Values: band gaps of 10 crystals that contain oxygen, obtained from WC calculations run in GPAW. Before these calculations, the structures were relaxed using r2SCAN. No calculation is needed for the mean atomic mass: the formula gives it.

| crystal | structure | band gap (eV) | mean atomic mass (u) |
|---|---|---|---|
| AlPO4 | C222_1 | 5.8 | 20.3 |
| ZrTiO4 | P2_1 | 2.7 | 33.8 |
| SrAlGaGe2O8 | P3 | 3.4 | 35.2 |
| MnCuO2 | P-1 | 0.7 | 37.6 |
| W2SiGeO8 | C2/m | 0.0 | 49.7 |
| W3MoO12 | I4mm | 0.3 | 52.5 |
| Hf2GeSnO8 | Cmmm | 1.9 | 56.4 |
| CaSn2PbO6 | Fm-3m | 1.5 | 58.1 |
| BaW2O6 | P-31m | 0.0 | 66.8 |
| CoPtO2 | R-3m | 0.0 | 71.5 |

For the 3 crystals that contain tungsten, the band gap averages 0.1 eV. For the others it averages 2.3 eV. The mean atomic mass mostly falls as the band gap rises: a larger band gap tends to come with a lower mean atomic mass.

CaSn2PbO6 goes against this: its band gap is larger than that of W2SiGeO8 (1.5 eV against 0.0 eV), yet its mean atomic mass is higher (58.1 u against 49.7 u). Hf2GeSnO8 and MnCuO2 form one more exception, as Hf2GeSnO8 has the larger band gap of the two (1.9 eV and 0.7 eV) but a higher mean atomic mass (56.4 u and 37.6 u).

Such calculations cannot tell whether each of these crystals can be made. Some exist only on paper.